Crystals of space group R-3m that contain oxygen: computed band gaps

Below are the band gaps of 9 crystals of space group R-3m that contain oxygen. These were computed, not measured. We used PBE+D3(BJ) as run in CP2K 2026.2. A prior relaxation with PBE supplied the crystal structures. The mean atomic mass came from the formula alone, not from the calculations.

| crystal | mean atomic mass (u) | band gap (eV) |
|---|---|---|
| Cu7AgO4 | 51.4 | 0.3 |
| Cs2O | 93.9 | 0.5 |
| RbBiO2 | 81.6 | 0.8 |
| Na7AgO4 | 27.7 | 0.9 |
| MgZn3O4 | 35.6 | 1.4 |
| Li7AgO4 | 18.4 | 2.1 |
| Mg6ZnO7 | 23.1 | 3.2 |
| BaMgC2O6 | 28.2 | 4.1 |
| LiAlO2 | 16.5 | 6.1 |

Of all the crystals, LiAlO2 reached the largest band gap: 6.1 eV. Cu7AgO4 had the smallest band gap: 0.3 eV. We saw a tendency in the table. Where the band gap was larger, the mean atomic mass was mostly lower. An exception appeared with BaMgC2O6. Its band gap of 4.1 eV exceeded the 2.1 eV of Li7AgO4. Its mean atomic mass of 28.2 u was nonetheless higher than that of Li7AgO4, which was 18.4 u.